Below are the bulk modulus and longitudinal speed of sound of 7 crystals that contain germanium. All values were calculated with rVV10, using VASP 6.6.1.

| crystal | structure | bulk modulus (GPa) | longitudinal speed of sound (km/s) |
|---|---|---|---|
| GeSnS2 | P4/mmm | 58.2 | 4.8 |
| GeSe | rock salt | 56.2 | 4.6 |
| GeSe | NiAs type | 53.2 | 4.2 |
| GeSnSe2 | P4/mmm | 51.8 | 4.2 |
| Ge4SeS3 | R3m | 40.8 | 4.1 |
| GeSnTe2 | P4/mmm | 43.2 | 3.8 |
| GeTe | R3m | 33.1 | 3.3 |

Crystals with a higher bulk modulus mostly have a higher longitudinal speed of sound as well. GeSnTe2 and Ge4SeS3 run against this tendency. GeSnTe2 has the higher bulk modulus, 43.2 GPa against 40.8 GPa, but its longitudinal speed of sound, 3.8 km/s, is lower than the 4.1 km/s of Ge4SeS3. Highest value of longitudinal speed of sound: GeSnS2, 4.8 km/s. Lowest value: GeTe, 3.3 km/s. The values GeSnS2 4.8 km/s, GeSnSe2 4.2 km/s, GeSnTe2 3.8 km/s show the longitudinal speed of sound falling at every step down the group.